### Calculated maximum shift of a host atom, defect formation energy and outward shift of the neighbours of point defects in crystals that contain zirconium

The table below lists the maximum shift of a host atom, defect formation energy and outward shift of the neighbours of 8 point defects in crystals that contain zirconium, all calculated with MACE-MPA-0 in MACE 0.3.16.

```
crystal     crystal structure                                             defect  max. shift of a host atom (Å)  defect formation energy (eV)  mean outward shift of neighbours (Å)
Zr3Hg                   Pm-3n                Zr-on-Hg antisite, cell of 32 atoms                           0.02                           1.4                                 0.007
ZrHf3O8                  Amm2  Zr-on-Hf antisite (site 2 of 2), cell of 24 atoms                           0.03                           0.6                                 0.030
Zr3HfO8                 P-4m2                Zr-on-Hf antisite, cell of 48 atoms                           0.03                           0.6                                 0.033
ZrTi2N3                  P2/m          N vacancy (site 1 of 4), cell of 23 atoms                           0.11                           2.7                                 0.053
ZrHf2CN2                P-3m1                        C vacancy, cell of 23 atoms                           0.07                           2.1                                 0.067
Zr4CrN5                  Immm         Zr vacancy (site 1 of 2), cell of 29 atoms                           0.09                           2.9                                 0.073
ZrHf2Si3N8                 P1          N vacancy (site 1 of 8), cell of 27 atoms                           0.36                           2.9                                 0.111
ZrCoBi           half-Heusler                Bi-on-Co antisite, cell of 24 atoms                           0.30                           5.9                                 0.259
```

As a general tendency, where the maximum shift of a host atom is larger, the outward shift of the neighbours is larger too. This does not hold for every pair. Although the maximum shift of a host atom of the N vacancy in ZrTi2N3 (0.11 Å) is larger than that of the C vacancy in ZrHf2CN2 (0.07 Å), the outward shift of the neighbours of the N vacancy in ZrTi2N3 is smaller: 0.053 Å against 0.067 Å.

Each defect is neutral, and its energy is given for atoms exchanged with the pure elements.